## Calculated effective electron mass and effective hole mass for crystals that contain oxygen

The table below lists the effective electron mass and effective hole mass of 9 crystals that contain oxygen, calculated with AM05 in SIESTA 5.4.2. Before the calculations, each structure was relaxed using PBE. Note on the columns: the mean atomic mass is obtained from the formula, not from the calculations.

```
crystal   structure  electron mass (mₑ)  mean atomic mass (u)  hole mass (mₑ)
LaLuO3        P-3m1                1.68                    72            3.82
Mg4Zn3O7       Imm2                0.26                    29            2.27
Zn3GeO4        P3m1                0.25                    42            2.22
ZrHf3O8          P1                1.89                    63            1.79
Sr3Ti2O7     I4/mmm                0.58                    39            1.39
AlBiO3          R3m                0.31                    57            1.36
SiGe3O8        Cmmm                0.26                    31            1.34
BiAsO4       I4_1/a                0.55                    58            0.99
MgZn5O6        P3m1                0.19                    37            0.64
```

A larger effective electron mass mostly goes with a higher mean atomic mass in this table. Compare Mg4Zn3O7 and MgZn5O6: the effective electron mass is 0.26 mₑ for Mg4Zn3O7 and 0.19 mₑ for MgZn5O6, so Mg4Zn3O7 has the larger effective electron mass. Its mean atomic mass, however, is lower: 29 u against 37 u.